Calculated values of the mean nearest-neighbour distance, minimum optical phonon frequency and maximum zone-centre phonon frequency without LO shift are reported here for 6 crystals of three elements. All calculations were carried out in VASP at the HSE06 level.

```
crystal	mean nearest-neighbour distance (Å)	min. optical phonon at Γ (cm⁻¹)	max. phonon at Γ, no LO shift (cm⁻¹)
InBN2 (R3m)	1.70	148	1175
ScBN2 (R3m)	1.70	143	1027
ZnSiN2 (R-3m)	1.98	115	770
LaCuO2 (P6_3/mmc)	1.97	31	705
MgZnS2 (P-4m2)	2.38	105	349
MgInSb (half-Heusler)	3.06	93	143
```

Where the maximum zone-centre phonon frequency without LO shift is higher, the mean nearest-neighbour distance is mostly smaller. This tendency is not followed by ZnSiN2 and LaCuO2. Although ZnSiN2 has the higher maximum zone-centre phonon frequency without LO shift (770 cm⁻¹, compared with 705 cm⁻¹ for LaCuO2), its mean nearest-neighbour distance of 1.98 Å is larger than the 1.97 Å of LaCuO2.